### Calculated Debye temperature, minimum optical phonon frequency, elastic constant C11 and bulk modulus of crystals of space group I4/mcm

Calculations with PET-OMAD-S in UPET gave the Debye temperature, minimum optical phonon frequency, elastic constant C11 and bulk modulus of 15 crystals of space group I4/mcm. These values are collected in the table.

| crystal | elastic Debye temperature (K) | min. optical phonon at Γ (cm⁻¹) | C11 (GPa) | bulk modulus (GPa) |
|---|---|---|---|---|
| Ni2B | 574 | 151 | 410 | 265 |
| TaV4Si3 | 531 | 102 | 394 | 189 |
| HfV4Si3 | 514 | 84 | 370 | 171 |
| Ta2Si | 342 | 97 | 293 | 192 |
| Ti5AlSb2 | 405 | 78 | 223 | 116 |
| Hf2Si | 323 | 98 | 218 | 125 |
| Hf2Ge | 298 | 81 | 203 | 122 |
| Al2Cu | 385 | 133 | 151 | 101 |
| Mg5Ge3H | 362 | 62 | 100 | 57 |
| NaHF2 | 419 | 88 | 75 | 37 |
| Sr5Ge3H | 238 | 29 | 61 | 32 |
| KInSe2 | 179 | 62 | 37 | 22 |
| InTlTe2 | 137 | 22 | 34 | 24 |
| K4PbTe3 | 135 | -56 | 33 | 18 |
| RbInTe2 | 131 | 34 | 21 | 14 |

Where the bulk modulus is higher, the minimum optical phonon frequency is mostly higher too. HfV4Si3 and Al2Cu break the tendency. With 171 GPa, the bulk modulus of HfV4Si3 is higher than the 101 GPa of Al2Cu. Its minimum optical phonon frequency, 84 cm⁻¹, is lower than the 133 cm⁻¹ of Al2Cu. Ti5AlSb2 and NaHF2 form another exception. Ti5AlSb2 has the higher bulk modulus, 116 GPa against 37 GPa. Its minimum optical phonon frequency is nonetheless lower, 78 cm⁻¹ against 88 cm⁻¹. A negative entry in the phonon table marks an imaginary frequency. Such a mode means the structure is unstable in this form.